# Sheets that contain bismuth, electron affinity, minimum direct gap and ionisation energy

This table holds the calculated electron affinity, minimum direct gap and ionisation energy of 13 sheets that contain bismuth. The calculations were done in VASP 6.6.1 at the HSE06 level. The atomic positions and cell shapes were relaxed with PBE+D3(BJ) first.

| crystal | form | electron affinity (eV) | minimum direct gap (eV) | ionisation energy (eV) |
|---|---|---|---|---|
| BiI3 | single layer | 3.78 | 3.506 | 7.1 |
| BiSbI6 | single layer | 3.77 | 3.077 | 6.7 |
| Bi4Te3Se3 | single layer | 4.53 | 1.808 | 6.0 |
| Bi4Te5Se | single layer | 4.33 | 1.770 | 5.7 |
| Bi3SbTe6 | single layer | 4.23 | 1.547 | 5.6 |
| BiSb3Te2Se4 | single layer | 4.53 | 1.511 | 5.8 |
| BiSb3Te4Se2 | single layer | 4.19 | 1.357 | 5.3 |
| Bi2Se3 | parallel, Se over Se | 4.87 | 1.277 | 6.0 |
| BiSb3Te6 | single layer | 4.13 | 1.272 | 5.2 |
| Bi4Te3S3 | single layer | 4.87 | 1.253 | 5.8 |
| Bi2Te2Se | parallel, Te over Bi | 4.43 | 1.044 | 5.4 |
| Bi2TeSe2 | 2 layers | 4.68 | 0.907 | 5.5 |
| Bi2Te3 | 3 layers | 4.38 | 0.764 | 5.1 |

Crystals with a higher ionisation energy mostly have a larger minimum direct gap as well. This does not hold for Bi2Se3 and Bi4Te5Se. The ionisation energy of Bi2Se3 is higher (6.0 eV against 5.7 eV), but its minimum direct gap of 1.277 eV is smaller than the 1.770 eV of Bi4Te5Se. The tendency also breaks down for Bi4Te3S3 and BiSb3Te4Se2. Although Bi4Te3S3 has a higher ionisation energy than BiSb3Te4Se2, 5.8 eV versus 5.3 eV, its minimum direct gap of 1.253 eV is smaller than the 1.357 eV of BiSb3Te4Se2.